The following table gives minimum optical phonon frequency, volume per atom and longitudinal speed of sound for 14 crystals of space group Pmm2. Each value is a calculated one. The method is SevenNet-l3i5, and the program is SevenNet.

| crystal | min. optical phonon at Γ (cm⁻¹) | volume per atom (Å³) | longitudinal speed of sound (km/s) |
|---|---|---|---|
| VMoN2 | 143.52 | 9.484 | 8.24 |
| KLaZr2O6 | 44.44 | 14.768 | 6.40 |
| NiRu11 | 59.61 | 13.791 | 5.89 |
| KLaHf2O6 | 42.69 | 14.144 | 5.78 |
| MnCoNi6 | 126.68 | 10.954 | 5.68 |
| BaZr2PbO6 | 47.85 | 15.367 | 5.55 |
| Mg3Cd3Cu2O8 | 57.35 | 11.312 | 5.52 |
| MnFe2Ni5Pd4 | 78.42 | 12.665 | 5.46 |
| TaNbNi6 | 105.12 | 12.358 | 5.17 |
| MnFe3CoPd3 | 56.26 | 13.534 | 5.10 |
| Ni3Pd3Sn2 | 86.55 | 15.034 | 4.45 |
| NiCu5Sn2 | 73.11 | 14.131 | 4.11 |
| Ti2SnPb3O9 | 42.02 | 14.680 | 3.71 |
| Mg2Cd2TeSe3 | 36.06 | 30.033 | 3.70 |

In most cases, a larger volume per atom comes with a lower minimum optical phonon frequency. Ni3Pd3Sn2 and MnFe3CoPd3 break the pattern. The volume per atom is 15.034 Å³ for Ni3Pd3Sn2 and 13.534 Å³ for MnFe3CoPd3. The minimum optical phonon frequency is 86.55 cm⁻¹ for Ni3Pd3Sn2 and 56.26 cm⁻¹ for MnFe3CoPd3, so that of Ni3Pd3Sn2 is higher. VMoN2 has the highest minimum optical phonon frequency in the table, 143.52 cm⁻¹. Mg2Cd2TeSe3 has the lowest, 36.06 cm⁻¹. Among these crystals, 5 contain oxygen. Their mean minimum optical phonon frequency is 46.87 cm⁻¹. For the rest it is 85.04 cm⁻¹.